A table of band gaps for crystals of three elements

For this table we took 20 crystals of three elements and ran r2SCAN calculations in GPAW to get their band gaps. All the crystal structures had been relaxed beforehand with r2SCAN+rVV10, and those were the structures the calculations used. Unlike the other columns, the mean atomic mass needed no calculation, since the formula fixed it.

| crystal | structure | band gap (eV) | mean atomic mass (u) |
|---|---|---|---|
| SnPbF4 | P4/nmm | 3.603 | 67.0 |
| SnPbF4 | C222_1 | 3.460 | 67.0 |
| ZnGe2H6 | P2_1/c | 2.813 | 24.1 |
| HfSnO3 | R-3 | 2.470 | 69.0 |
| Ge2SeS | Pmn2_1 | 1.193 | 64.1 |
| Ge4Se3S | Cm | 1.103 | 69.9 |
| Ge4Se3S | P-1 | 1.091 | 69.9 |
| WMo3S8 | Pmm2 | 1.012 | 60.7 |
| Sc2Ge2Se5 | P-3m1 | 0.971 | 70.0 |
| GeSnO2 | P4mm | 0.724 | 55.8 |
| CdSnO2 | P4mm | 0.616 | 65.8 |
| Ge2Bi2Se5 | P-3m1 | 0.613 | 106.5 |
| FePSe3 | R-3 | 0.549 | 64.7 |
| Ge2Sb2Se5 | P-3m1 | 0.338 | 87.1 |
| CuSnO2 | P4mm | 0.000 | 53.6 |
| SiGe2C | P-6m2 | 0.000 | 46.3 |
| Cd2TeSe | P4/nmm | 0.000 | 107.8 |
| SiSn2C | P-6m2 | 0.000 | 69.4 |
| Ge2SnC | P3m1 | 0.000 | 69.0 |
| CuSn3O4 | P4mm | 0.000 | 60.5 |

Put side by side, mean atomic mass and band gap showed no clear relation for these crystals. The 3 crystals that contain carbon had a mean band gap of 0.000 eV, compared with 1.209 eV for the others. SnPbF4 (C222_1) had a mean atomic mass of 67.0 u and CdSnO2 one of 65.8 u, nearly equal, yet the band gap of SnPbF4 (C222_1) was 3.460 eV and that of CdSnO2 was 0.616 eV.